I calculated the surface energy and work function of 19 films that contain zinc with PBE, using GPAW, and put the results in the table below.

| crystal | crystal structure | film | surface energy (J/m²) | work function (eV) |
|---|---|---|---|---|
| BaZn2(001) | Imma | 10.2 Å | 0.562 | 2.732 |
| CaZnCd(010) | Ima2 | 16.0 Å | 0.790 | 2.869 |
| NaYZnN2(100) | I4mm | 7.1 Å | 1.011 | 2.941 |
| Ca2ZnSn(010) | Amm2 | 8.7 Å | 0.681 | 3.063 |
| Zr2Zn(101) | I4/mmm | 6.3 Å | 1.652 | 3.478 |
| ZrHfZn2(110) | P4mm | 4.3 Å | 1.413 | 3.815 |
| SrZn2Si2(010) | Imm2 | 4.4 Å | 0.687 | 3.831 |
| ZnAl3(111) | Cu3Au type | 13.9 Å | 0.730 | 4.095 |
| ZnAl2Ni(100) | P2_1/m | 12.4 Å | 1.109 | 4.121 |
| ZnNiSn8(100) | C222 | 9.7 Å | 0.506 | 4.246 |
| ZnAuGe2(010) | Pmn2_1 | 13.0 Å | 0.418 | 4.272 |
| ZnPtSn2(10-10) | P-3m1 | 11.4 Å | 0.642 | 4.274 |
| ZnNi(110) | P4/mmm | 3.8 Å | 1.525 | 4.373 |
| ZnCo(10-10) | P6/mmm | 11.3 Å | 1.305 | 4.534 |
| MnZnPd2(110) | Pmmm | 9.0 Å | 1.234 | 4.591 |
| MnZnTe2(10-10) | P-3m1 | 3.6 Å | 0.321 | 4.600 |
| ZnPd2(010) | Pnma | 8.4 Å | 1.323 | 4.627 |
| MgZnO2(010) | Cmmm | 3.9 Å | 3.102 | 4.788 |
| CaZn3Se4(010) | Amm2 | 5.1 Å | 0.968 | 5.154 |

Of all the entries, CaZn3Se4(010) comes out with the largest work function (5.154 eV), while the smallest work function belongs to BaZn2(001) (2.732 eV). I can't see any clear relation between the work function and the surface energy in this table.